The table lists the change in volume per atom and distance to the site's neighbours of 8 point defects in crystals that contain gallium, as calculated with PBEsol in GPAW 26.7.0.

```
crystal       crystal structure                                         defect  change in volume (%)  mean distance to neighbours (Å)
BaGa2H2                   P-3m1                     Al-doped, cell of 30 atoms                   0.4                           1.7101
Ga3Sb2As                     Pm                     Ti-doped, cell of 24 atoms                   0.8                           2.6504
AlGaBiAs             I2_12_12_1  25% Si, +2% biaxial strain in the (001) plane                  -0.7                           2.5750
Li2GaAu                   F-43m                                         25% Pb                   5.5                           2.8562
Ga3SbAs2                   Imm2                                          25% S                   0.4                           2.4736
AlGa4InSb6                 P3m1                     Ge-doped, cell of 36 atoms                   0.6                           2.7036
Al2GaInSbAs3                 Pm                     Si-doped, cell of 32 atoms                  -2.0                           2.4608
Ga3Pt2                    P-3m1                                       16.7% Sn                   4.4                           2.9350
```

The change in volume per atom is mostly larger where the distance to the site's neighbours is larger. This tendency is not followed by AlGaBiAs with 25% Si and Al-doped BaGa2H2. Although AlGaBiAs with 25% Si has the larger distance to the site's neighbours (2.5750 Å against 1.7101 Å), its change in volume per atom is smaller (-0.7 % against 0.4 %). The largest distance to the site's neighbours in the table is found for Ga3Pt2 with 16.7% Sn (2.9350 Å), the smallest for Al-doped BaGa2H2 (1.7101 Å).